For 8 crystals that contain germanium, we calculated the formation energy, mean nearest-neighbour distance and density of states near the Fermi level. The calculations used PBE and were carried out in Quantum ESPRESSO.

| crystal | formation energy (eV/atom) | mean nearest-neighbour distance (Å) | DOS within 0.2 eV of the Fermi level (states/eV per atom) |
|---|---|---|---|
| La2Ge (P6_3/mmc) | −0.5404 | 3.212 | 1.5 |
| NbMo2Ge6 (C222) | −0.1781 | 2.655 | 0.4 |
| ZnPtGe2 (P-3m1) | −0.2023 | 2.588 | 0.4 |
| Si2Ge3Pb (P3m1) | 0.1899 | 2.477 | 0.1 |
| Ti3Co3Si2Ge (P-6) | −0.7233 | 2.420 | 0.8 |
| Ni3PdGe4 (Pm) | −0.3208 | 2.393 | 0.3 |
| GeSn2C (Cm) | 0.5639 | 2.341 | 0.1 |
| CoNiSiGe (Pmn2_1) | −0.3674 | 2.306 | 0.4 |

There is a clear tendency here. The density of states near the Fermi level is usually lower when the formation energy is higher. The tendency does not hold for NbMo2Ge6 and Ni3PdGe4. Of the two, NbMo2Ge6 has the higher formation energy, at −0.1781 eV/atom compared with −0.3208 eV/atom. But its density of states near the Fermi level of 0.4 states/eV per atom is higher than the 0.3 states/eV per atom of Ni3PdGe4. The formation energy is highest for GeSn2C (0.5639 eV/atom) and lowest for Ti3Co3Si2Ge (−0.7233 eV/atom).